### Crystals of two elements compared by Fermi velocity and net spin moment per atom

The table below lists 14 crystals of two elements with their Fermi velocity and net spin moment per atom, all calculated with PBEsol in SIESTA. All calculations start from structures relaxed with PBE.

| crystal | structure | mean Fermi velocity (×10⁵ m/s) | net moment per atom (μB) |
|---|---|---|---|
| Mn3Al | Fm-3m | 1.61 | 0.6 |
| MnCo3 | C2/m | 1.86 | 1.4 |
| FeNi3 | Fm-3m | 2.43 | 1.1 |
| NiCu | P4/nmm | 2.52 | 0.2 |
| CoRh | C2/m | 2.58 | 1.0 |
| AlFe3 | Fm-3m | 2.61 | 1.5 |
| NiPt | P4/nmm | 2.66 | 0.5 |
| FeO | rock salt | 3.02 | 2.0 |
| AlFe | CsCl type | 3.09 | 0.4 |
| Co2Rh | CdI2 type | 3.09 | 1.3 |
| CoRh | WC type | 3.47 | 1.2 |
| FeNi | P4/mmm | 4.69 | 1.7 |
| MnGa | P4/mmm | 5.04 | 1.3 |
| Al3Co | R-3m | 5.13 | 0.1 |

The Fermi velocity is highest for Al3Co (5.13 ×10⁵ m/s) and lowest for Mn3Al (1.61 ×10⁵ m/s). The Fermi velocity and the net spin moment per atom appear unrelated in this table, at least in any clear way. A good pair to compare is AlFe3 and NiPt. Their Fermi velocities are close, at 2.61 ×10⁵ m/s and 2.66 ×10⁵ m/s, while their net spin moments per atom are well apart, at 1.5 μB and 0.5 μB.